Calculated effective electron mass and band gap are given here for 11 crystals that contain sulfur. The method is PBEsol, and the program is CP2K. The structures used here come from an earlier relaxation with r2SCAN. Mean atomic masses come from the chemical formula alone.

```
crystal     structure  electron mass (mₑ)  band gap (eV)  mean atomic mass (u)
Na2SO4           Fddd                 0.5           5.17                 20.29
Zn3HgS4          P3m1                 0.1           0.72                 65.62
Cd3HgS4          P3m1                 0.1           0.43                 83.26
Na4SeSO8         F222                 0.6           3.81                 23.64
AlAgSeS    I2_12_12_1                 0.2           1.42                 61.47
Ag2SO4           Fddd                 0.5           1.06                 44.54
Zn4TeSe2S          P1                 0.1           0.64                 72.39
Nb2S5            Pbam                 0.4           0.38                 49.44
Y4S3O3           P2/m                 0.4           0.75                 49.98
NaAuH2S2           Pm                 0.2           1.05                 47.68
YScB2S6           R-3                 0.9           1.58                 34.78
```

Of the crystals in the table, Na2SO4 has the largest band gap, at 5.17 eV. The smallest band gap belongs to Nb2S5, at 0.38 eV. A higher mean atomic mass mostly goes with a smaller band gap. This is a tendency, not a strict rule. The tendency fails for Zn3HgS4 and Nb2S5. The mean atomic mass is 65.62 u for Zn3HgS4 and 49.44 u for Nb2S5. The band gap is 0.72 eV for Zn3HgS4 and 0.38 eV for Nb2S5, so that of Zn3HgS4 is larger. Crystals that contain sodium number 3. Their band gap averages 3.34 eV. The rest average 0.87 eV.